## Crystals that contain strontium compared by band gap and volume per atom

The band gap and volume per atom listed here for 8 crystals that contain strontium are calculated values (SCAN, VASP). Mean atomic masses come from the chemical formulas, not from the calculations.

```
crystal             mean atomic mass (u)  band gap (eV)  volume per atom (Å³)
SrCaO2 (P4/mmm)                     39.9            1.3                17.359
SrCaHf2O6 (Fm-3m)                   58.1            4.3                13.533
BaSrZrHfO6 (P2/m)                   59.1            3.9                14.210
SrClF (P4/nmm)                      47.4            6.5                19.659
Sr2ZrSnO6 (Fm-3m)                   48.1            4.9                13.787
BaSrF4 (P4/mmm)                     50.2            7.1                17.809
SrYPb6 (Fm-3m)                     177.5            0.0                29.486
Sr2HfTiO6 (P4/mmm)                  49.8            2.2                12.873
```

The table shows no clear relation between mean atomic mass and volume per atom. The 5 crystals that contain oxygen have a mean volume per atom of 14.352 Å³, the others one of 22.318 Å³. No crystal in the table exceeds SrYPb6 in volume per atom (29.486 Å³), and none falls below Sr2HfTiO6 (12.873 Å³).